Using VASP with r2SCAN+rVV10, the band gaps were calculated for 10 crystals that contain indium, and the table below presents them side by side. Before these calculations, the crystal structures had been relaxed with a different method, namely r2SCAN. The mean atomic mass requires no calculation of the crystal at all, since it follows from the formula.

```
crystal              mean atomic mass (u)  band gap (eV)
AlGaIn2Sb4 (Cm)                    101.67          0.344
GaInAsN (P3m1)                      68.37          0.000
Sc2Ga2InN5 (Immm)                   41.42          1.647
In6Sb3As2P (Cm)                    102.92          0.000
Al10GaInAs12 (Amm2)                 56.39          1.653
AlGaIn2As4 (Cm)                     78.25          0.673
ScGaIn2O6 (P-6m2)                   44.03          2.462
InCoSn2 (P-6m2)                    102.79          0.000
InBr (Cmcm)                         97.36          1.226
InCuSn2 (P-6m2)                    103.95          0.000
```

As a tendency, the crystals whose mean atomic mass is higher show a smaller band gap, even if a few do not fit. AlGaIn2Sb4 and GaInAsN run against this tendency. AlGaIn2Sb4 has the higher mean atomic mass (101.67 u against 68.37 u), while its band gap of 0.344 eV is larger than the 0.000 eV of GaInAsN. A mean band gap of 1.130 eV is found for the 6 crystals that contain gallium, against 0.306 eV for all the rest.